This memo covers 21 crystals of space group Pm that contain palladium. For each, bulk modulus, Young's modulus and lattice parameter a were calculated with SevenNet-0, using SevenNet.

| crystal | bulk modulus (GPa) | Young's modulus (GPa) | a (Å) |
|---|---|---|---|
| Ti2TaPd3SiGe2 | 148.80 | 83.15 | 6.49 |
| Ti2TaPd3Si2Ge | 162.57 | 109.02 | 6.48 |
| CoPdSi | 188.22 | 119.02 | 6.05 |
| Ni3Pd2Pt2IrSi4 | 192.63 | 77.83 | 6.03 |
| Ni3Pd2PtIr2Si4 | 184.99 | 83.14 | 6.02 |
| Ti2PdRuGe4 | 136.55 | 91.76 | 5.96 |
| HfCo2PdSi4 | 145.47 | 119.36 | 5.84 |
| CoPd3Si2Ge2 | 126.98 | 57.29 | 5.77 |
| PdPt7Si7Ge | 138.86 | 58.56 | 5.75 |
| Pd3IrSi3Ge | 114.91 | 67.41 | 5.69 |
| Pd2Pt2Si3Ge | 137.41 | 64.07 | 5.68 |
| Ni2PdPtGe4 | 134.66 | 75.98 | 5.59 |
| Co2Pd2Si3Ge | 168.48 | 125.26 | 5.56 |
| Co3PdSi2Ge2 | 159.07 | 124.55 | 5.48 |
| Ni6Pd2SiGe7 | 135.96 | 78.25 | 5.41 |
| CoNi2PdSi2Ge2 | 137.23 | 92.26 | 5.38 |
| Co3PdSiGe | 174.89 | 122.80 | 5.31 |
| Ag2PdSn | 77.92 | 39.87 | 5.22 |
| NiAg4PdSn2 | 94.60 | 33.13 | 4.91 |
| Co6PdIr3 | 217.83 | 185.56 | 4.60 |
| Co10NiPd5 | 167.93 | 113.00 | 4.51 |

The lattice parameter a ranges from 4.51 Å for Co10NiPd5 to 6.49 Å for Ti2TaPd3SiGe2. Knowing the lattice parameter a of a crystal in this table does not help predict its bulk modulus.